### Crystals of two elements: elastic constant C12, longitudinal speed of sound and elastic constant C11

Using PBEsol+D3(BJ) in VASP 6.6.1, we calculated the elastic constant C12, longitudinal speed of sound and elastic constant C11 of 6 crystals of two elements, and the results are listed below.

```
crystal,C12 (GPa),longitudinal speed of sound (km/s),C11 (GPa)
TlAs (zinc blende),43.12,3.13,67
CdSe (wurtzite),50.80,3.59,76
LuS (rock salt),18.40,4.56,329
AlSb (zinc blende),44.86,4.71,84
GaAs (zinc blende),54.87,4.95,115
LaS (rock salt),22.65,5.17,250
```

The highest longitudinal speed of sound in the table belongs to LaS (5.17 km/s). The lowest longitudinal speed of sound belongs to TlAs (3.13 km/s). On the whole, elastic constant C11 and longitudinal speed of sound go together here: where the elastic constant C11 is higher, the longitudinal speed of sound is usually higher too. Counterexample: LuS, elastic constant C11 329 GPa, longitudinal speed of sound 4.56 km/s, against GaAs, elastic constant C11 115 GPa, longitudinal speed of sound 4.95 km/s. The elastic constant C11 is higher for LuS, the longitudinal speed of sound lower.